For 8 phosphorus interstitials I computed the maximum shift of a host atom and defect formation energy with PBE in VASP 6.6.1, and the results are collected in the table below.

| crystal | crystal structure | defect | max. shift of a host atom (Å) | defect formation energy (eV) |
|---|---|---|---|---|
| GaInP2 | Cm | P interstitial, cell of 37 atoms | 1.2 | 2.37 |
| Al2Ga3InP6 | Cm | P interstitial, cell of 25 atoms | 1.0 | 3.12 |
| Ga2PN | R3m | P interstitial, cell of 29 atoms | 1.0 | 1.74 |
| Al2InP3 | P3m1 | P interstitial, cell of 25 atoms | 0.9 | 2.95 |
| GaP | I-4m2 | P interstitial, +1.2% biaxial strain in the (001) plane, cell of 33 atoms | 0.8 | 3.67 |
| AlGa3As2P2 | R3m | P interstitial, cell of 33 atoms | 0.7 | 3.18 |
| RuP2 | Pnnm | P interstitial, cell of 25 atoms | 0.6 | 5.64 |
| TaWMo2P4 | Cm | P interstitial, cell of 25 atoms | 0.3 | 4.58 |

There is a general tendency for the defect formation energy to be lower where the maximum shift of a host atom is larger, with some exceptions. This does not hold for the P interstitial in GaInP2 and the P interstitial in Ga2PN: the maximum shift of a host atom of the P interstitial in GaInP2 is larger (1.2 Å compared with 1.0 Å), but its defect formation energy is higher, 2.37 eV against 1.74 eV. The defect formation energy spans from 1.74 eV for the P interstitial in Ga2PN up to 5.64 eV for the P interstitial in RuP2.